## A table of point defects in crystals that contain oxygen with their defect formation energy, maximum shift of a host atom, maximum gap near the Fermi level and outward shift of the neighbours

We consider 6 point defects in crystals that contain oxygen. Their defect formation energy, maximum shift of a host atom, maximum gap near the Fermi level and outward shift of the neighbours, given in the table, are results of PBEsol calculations carried out in GPAW.

| crystal | crystal structure | defect | defect formation energy (eV) | max. shift of a host atom (Å) | max. gap near the Fermi level (eV) | mean outward shift of neighbours (Å) |
|---|---|---|---|---|---|---|
| Ba2ZrSnO6 | P4/mmm | O vacancy (next to 2 Sn), cell of 29 atoms | 4.375 | 0.20 | 0.660 | -0.1 |
| GeSn3O8 | Cmmm | O vacancy (site 2 of 3), cell of 23 atoms | 4.062 | 0.61 | 1.634 | -0.2 |
| SrWO4 | I4_1/a | W vacancy, cell of 23 atoms | 17.526 | 0.55 | 1.741 | -0.5 |
| SrTiO3 | cubic perovskite | Sr vacancy, cell of 39 atoms | 8.752 | 0.08 | 2.004 | 0.1 |
| ZnAl4CdO8 | Cm | O vacancy (site 8 of 8), cell of 27 atoms | 2.647 | 0.46 | 2.196 | -0.1 |
| SiGeO4 | P-42_1m | O vacancy (next to 2 Ge and 1 Si), cell of 23 atoms | 4.768 | 0.61 | 2.774 | -0.2 |

Of the crystals in the table, the O vacancy in SiGeO4 has the largest maximum gap near the Fermi level, at 2.774 eV, and the O vacancy in Ba2ZrSnO6 the smallest, at 0.660 eV. In this table, the maximum gap near the Fermi level and the maximum shift of a host atom show no clear relation to each other.

We treat the defects as neutral and give their energies for the exchange of atoms with the pure elements.